For 9 sheets that contain platinum, the table gives the minimum direct gap, ionisation energy and electron affinity as calculated with LDA in SIESTA.

```
crystal                       form  minimum direct gap (eV)  ionisation energy (eV)  electron affinity (eV)
PtSnS4                    3 layers                      0.8                   5.925                    5.24
PtSn2S6               single layer                      1.8                   6.465                    5.11
PtSe2      turned 180°, Se over Se                      1.0                   5.661                    4.83
ZrPtSnSe6             single layer                      1.0                   5.812                    5.18
PtSnSe2S2                 2 layers                      1.0                   5.755                    4.98
PtS2                  single layer                      1.9                   6.651                    4.85
PdPtS4                single layer                      1.3                   6.400                    5.25
PtO2                  single layer                      2.2                   7.135                    5.47
PtSeS                 single layer                      1.6                   6.020                    4.64
```

- In most cases, a crystal with a higher ionisation energy also has a larger minimum direct gap.
- Against this tendency, PtSnS4 has a higher ionisation energy than PtSe2 (5.925 eV against 5.661 eV) and still a smaller minimum direct gap (0.8 eV against 1.0 eV).
- PtO2 has the largest minimum direct gap in the table, 2.2 eV, and PtSnS4 the smallest, 0.8 eV.